Calculated Debye temperature, maximum zone-centre phonon frequency without LO shift and volume per atom of crystals that contain magnesium

All values in the table were calculated with MACE-MPA-0 in MACE and give the Debye temperature, maximum zone-centre phonon frequency without LO shift and volume per atom of 13 crystals that contain magnesium.

```
crystal,structure,elastic Debye temperature (K),"max. phonon at Γ, no LO shift (cm⁻¹)",volume per atom (Å³)
MgTiAl2O6,P4/mmm,846.53,856,9.55
MgTiO3,cubic perovskite,680.35,615,11.39
Mg2SiSnN4,Pc,589.05,740,12.63
Mg4HfSnO8,P2/m,563.17,689,11.62
CaMgH4,P2_1/m,542.33,1398,10.82
Mg4SnO5,R-3m,527.65,578,10.91
Mg2ZnGeO4,P4/mmm,488.17,367,10.96
CaMgNb2P4,P4/mmm,442.86,420,18.25
MgSnP,P4/nmm,277.40,294,22.85
LaMg2Ge2,P-3m1,272.85,203,25.44
MgCu2GeSe2S2,C2,269.67,317,21.50
Mg2PCl,R3m,244.15,376,25.40
MgMnSe2,R3m,224.00,259,26.77
```

In general, the maximum zone-centre phonon frequency without LO shift is higher for crystals whose Debye temperature is higher. One exception is MgTiO3, whose Debye temperature (680.35 K) is higher than that of CaMgH4 (542.33 K) while its maximum zone-centre phonon frequency without LO shift (615 cm⁻¹) is lower than that of CaMgH4 (1398 cm⁻¹). The Debye temperature is highest for MgTiAl2O6 (846.53 K) and lowest for MgMnSe2 (224.00 K).